### Computed ionisation energy and electron affinity of films that contain palladium

The following ionisation energy and electron affinity values were obtained from VASP calculations with PBEsol. The set comprised 11 films that contain palladium.

<table>
<tr><th>crystal</th><th>crystal structure</th><th>film</th><th>ionisation energy (eV)</th><th>electron affinity (eV)</th></tr>
<tr><td>Rb2PdCl6(111)</td><td>Fm-3m</td><td>22.7 Å</td><td>6.658</td><td>5.4</td></tr>
<tr><td>Rb4PdPtC4(010)</td><td>C2/m</td><td>10.7 Å</td><td>2.254</td><td>1.2</td></tr>
<tr><td>BaSrPdO3(001)</td><td>–</td><td>13 Å, Ba at the surface</td><td>2.101</td><td>2.1</td></tr>
<tr><td>TiPdSi(110)</td><td>half-Heusler</td><td>8.2 Å</td><td>4.176</td><td>4.0</td></tr>
<tr><td>PdTe2(10-10)</td><td>CdI2 type</td><td>3.5 Å</td><td>4.475</td><td>4.4</td></tr>
<tr><td>ScPdSb(110)</td><td>half-Heusler</td><td>4.4 Å</td><td>4.043</td><td>3.5</td></tr>
<tr><td>Y2PdPtBi2(11-20)</td><td>R3m</td><td>4.7 Å</td><td>3.555</td><td>3.5</td></tr>
<tr><td>PdS2(010)</td><td>Pbca</td><td>8.4 Å</td><td>4.980</td><td>4.9</td></tr>
<tr><td>Sr2PdO3(001)</td><td>–</td><td>13 Å, Sr at the surface</td><td>2.808</td><td>2.6</td></tr>
<tr><td>TiPdSi2(010)</td><td>Pmc2_1</td><td>4.8 Å</td><td>4.752</td><td>4.6</td></tr>
<tr><td>PdSeS(100)</td><td>Pca2_1</td><td>8.5 Å</td><td>5.164</td><td>5.1</td></tr>
</table>

Crystals with a higher ionisation energy generally had a larger electron affinity as well. Against the tendency, Rb4PdPtC4(010) shows a higher ionisation energy than BaSrPdO3(001) (2.254 eV vs. 2.101 eV), while its electron affinity is smaller (1.2 eV vs. 2.1 eV). Of all entries, Rb2PdCl6(111) had the highest ionisation energy (6.658 eV) and BaSrPdO3(001) the lowest (2.101 eV).